### On the minimum optical phonon frequency, elastic constant C13, elastic constant C11 and bulk modulus of crystals of space group P-6m2

The table below lists the minimum optical phonon frequency, elastic constant C13, elastic constant C11 and bulk modulus of 16 crystals of space group P-6m2. All values were calculated with r2SCAN in the unnamed plane-wave code.

```
crystal,min. optical phonon at Γ (cm⁻¹),C13 (GPa),C11 (GPa),bulk modulus (GPa)
SrMgSi,102.13,14,96,39.9
CaZnO2,-143.16,71,145,114.7
Cu3Ag3Sn2,53.13,83,134,102.2
Ni3Cu3Sn2,92.13,116,220,155.7
TaNb2CN2,130.15,124,582,318.2
HfTi2NbN4,92.69,139,561,291.6
Ta2VN3,131.50,141,658,349.7
Zr2TiNbN4,111.09,143,516,278.9
HfNb2VN4,105.83,156,581,311.1
CuRu3,100.92,156,498,268.4
TaNb3N4,110.89,166,634,339.9
Hf3MoN4,63.03,169,515,288.2
Nb3MoN4,120.70,180,618,339.2
Mo2SiC,190.07,186,408,269.2
VWN2,212.15,191,694,369.2
WN2,564.90,201,620,376.2
```

On the whole, the crystals with the higher bulk modulus are also those with the higher elastic constant C11. Compare WN2 with Ta2VN3. The bulk modulus is 376.2 GPa for WN2 and 349.7 GPa for Ta2VN3. The elastic constant C11, however, is 620 GPa for WN2 and 658 GPa for Ta2VN3, so it is lower for WN2. Of the crystals in the table, 10 contain nitrogen. Their bulk modulus averages 326.2 GPa, against 158.3 GPa for the others. Negative entries in the phonon table are to be read as imaginary frequencies. An imaginary frequency indicates that the structure is unstable in the given form. Calculations of this kind do not show whether all of these crystals can be made. Some of them exist only on paper.